We calculate the refractive index at 589 nm, effective electron mass and band gap of 9 crystals that contain oxygen with r2SCAN in VASP 6.6.1 and collect the values in the table below.

```
crystal           structure  refractive index at 589 nm  electron mass (mₑ)  band gap (eV)
ZnSiO3                  R3c                       1.901               0.340           4.53
Ba2TaBiO6               R-3                       2.380               0.508           2.90
Ba3In2O6             I4/mmm                       2.375               0.355           1.35
BaHfAs2O8             P-3m1                       1.793               0.490           4.58
LaTaSn2O6             Fm-3m                       2.991               0.285           1.60
Zn2SiO4               I-42d                       1.792               0.352           3.38
KTaO3      cubic perovskite                       2.339               0.418           2.58
Sr2SiGeO6              Pmma                       2.030               0.274           1.70
LaGaO3     cubic perovskite                       2.211               0.598           3.87
```

A larger band gap tends to go with a lower refractive index at 589 nm. Compare ZnSiO3 with Zn2SiO4: ZnSiO3 has the larger band gap (4.53 eV versus 3.38 eV) but the higher refractive index at 589 nm (1.901 versus 1.792).